### Table of mean nearest-neighbour distance, density and formation energy for crystals that contain sulfur

The following table holds calculated mean nearest-neighbour distance, density and formation energy for 12 crystals that contain sulfur. We run all calculations with PBE in Quantum ESPRESSO.

| crystal | mean nearest-neighbour distance (Å) | density (g/cm³) | formation energy (eV/atom) |
|---|---|---|---|
| Pb4TeS3 (C2/m) | 3.04 | 7.5 | -0.49 |
| NaCu4S3O (P3m1) | 2.19 | 4.5 | -0.38 |
| Li2SO (P6_3mc) | 2.03 | 2.0 | -1.10 |
| Hg3Pb5Se4S4 (R3m) | 2.77 | 6.3 | -0.30 |
| ZnS (wurtzite) | 2.36 | 4.0 | -0.83 |
| Mg3Se2S (P3m1) | 2.53 | 2.8 | -1.30 |
| Zn3Pb3TeSe3S2 (P31m) | 2.56 | 5.7 | -0.48 |
| Ge3Se2S (Immm) | 2.77 | 5.2 | -0.21 |
| PtPb3S8 (R-3m) | 2.53 | 5.7 | -0.10 |
| BaLiB3S6 (Cc) | 1.99 | 2.4 | -0.94 |
| HgSn3S4 (R-3m) | 2.88 | 5.9 | -0.31 |
| CsReS4 (I4_1/amd) | 2.44 | 3.4 | -0.61 |

As a rule, where the density is higher, the mean nearest-neighbour distance is larger too. One departure is seen for NaCu4S3O, whose density of 4.5 g/cm³ is higher than the 2.8 g/cm³ of Mg3Se2S, while its mean nearest-neighbour distance of 2.19 Å is smaller than the 2.53 Å of Mg3Se2S. The mean nearest-neighbour distance ranges from 1.99 Å for BaLiB3S6 to 3.04 Å for Pb4TeS3.